# Summary of calculated density, formation energy and mean nearest-neighbour distance in crystals of space group P4/mmm

Here we summarize vdW-DF-C09 calculations in SIESTA of the density, formation energy and mean nearest-neighbour distance for 9 crystals of space group P4/mmm. Note that the mean atomic mass comes from the formula alone, not from the calculations.

| crystal | density (g/cm³) | formation energy (eV/atom) | mean nearest-neighbour distance (Å) | mean atomic mass (u) |
|---|---|---|---|---|
| Sc2SnPbO6 | 5.87 | −1.39 | 2.1986 | 51.18 |
| BaAl2SnO6 | 6.18 | −2.58 | 2.0263 | 40.60 |
| Re3MoO12 | 6.60 | −1.97 | 1.8699 | 52.91 |
| BaPd2P2 | 6.88 | −0.87 | 2.6426 | 82.42 |
| La2SnPbO6 | 7.43 | −2.03 | 2.2765 | 69.97 |
| BaPd2As2 | 7.80 | −0.78 | 2.7434 | 100.00 |
| BaPd2Sb2 | 7.89 | −0.68 | 2.8915 | 118.74 |
| BaPd2Bi2 | 9.47 | −0.49 | 2.9631 | 153.63 |
| Al3RhIr2 | 11.66 | −0.98 | 2.5927 | 94.72 |

On the whole, a higher mean atomic mass goes with a higher density, but not in every case. Compare BaPd2Sb2 and Al3RhIr2. The mean atomic mass is higher for BaPd2Sb2 (118.74 u against 94.72 u), but the density of BaPd2Sb2 is lower (7.89 g/cm³ against 11.66 g/cm³), contrary to the trend. Density is mean atomic mass over volume per atom, so heavier atoms can still give a lower density if they are spread out enough. That is the case for BaPd2Sb2, with 25.00 Å³ per atom against 13.49 Å³ for Al3RhIr2. Along BaPd2P2 6.88 g/cm³, BaPd2As2 7.80 g/cm³, BaPd2Sb2 7.89 g/cm³, BaPd2Bi2 9.47 g/cm³, where one element moves down its group and the rest stays the same, the density goes up at every step. The 4 crystals that contain oxygen have a mean density of 6.52 g/cm³, and the others one of 8.74 g/cm³. Of all the crystals listed, Al3RhIr2 has the highest density (11.66 g/cm³) and Sc2SnPbO6 the lowest (5.87 g/cm³).